Computed mean nearest-neighbour distance, formation energy and band gap of crystals that contain lithium

Using the unnamed code with LDA, I obtained mean nearest-neighbour distance, formation energy and band gap for 17 crystals that contain lithium. These are listed in the table.

| crystal | structure | mean nearest-neighbour distance (Å) | formation energy (eV/atom) | band gap (eV) |
|---|---|---|---|---|
| LiHf2 | I4/mmm | 2.96 | 0.149 | 0.0 |
| LiAuSb | P-43m | 2.73 | -0.229 | 0.0 |
| LiPt7 | Fm-3m | 2.72 | -0.260 | 0.0 |
| LiPd7 | Fm-3m | 2.69 | -0.169 | 0.0 |
| LiGa2As2 | Cmmm | 2.60 | -0.024 | 0.0 |
| LiZn | P4/mmm | 2.57 | -0.151 | 0.0 |
| LiNiCu2 | P4/mmm | 2.45 | -0.017 | 0.0 |
| Li4Fe4Te3SeS4 | P3m1 | 2.21 | -0.494 | 0.0 |
| Li2VBiO6 | P4/m | 1.97 | -1.792 | 0.0 |
| Li2TaNbO6 | C2/m | 1.96 | -2.881 | 3.7 |
| LiTi2O4 | spinel | 1.96 | -3.203 | 0.0 |
| Li2BiAsO6 | P4/m | 1.95 | -1.414 | 0.0 |
| LiTaO3 | R-3c | 1.93 | -3.005 | 3.3 |
| LiMn2O4 | spinel | 1.89 | -2.115 | 0.0 |
| Li8TiO6 | P6_3cm | 1.87 | -2.428 | 4.2 |
| LiS3N | R-3c | 1.82 | -0.187 | 0.0 |
| LiTiPO5 | Pnma | 1.64 | -2.953 | 3.3 |

Of all the crystals, LiHf2 has the highest formation energy, at 0.149 eV/atom, and LiTi2O4 has the lowest, at -3.203 eV/atom. In most cases I see a higher formation energy go along with a larger mean nearest-neighbour distance. This does not hold for Li2TaNbO6 and LiS3N. Although Li2TaNbO6 has the larger mean nearest-neighbour distance (1.96 Å against 1.82 Å), its formation energy of -2.881 eV/atom is lower than that of LiS3N, -0.187 eV/atom. Another exception concerns LiAuSb and LiNiCu2: LiAuSb has the larger mean nearest-neighbour distance (2.73 Å against 2.45 Å), yet its formation energy is lower than that of LiNiCu2 (-0.229 eV/atom against -0.017 eV/atom). The 8 crystals that contain oxygen have a mean formation energy of -2.474 eV/atom. The others have a mean of -0.154 eV/atom.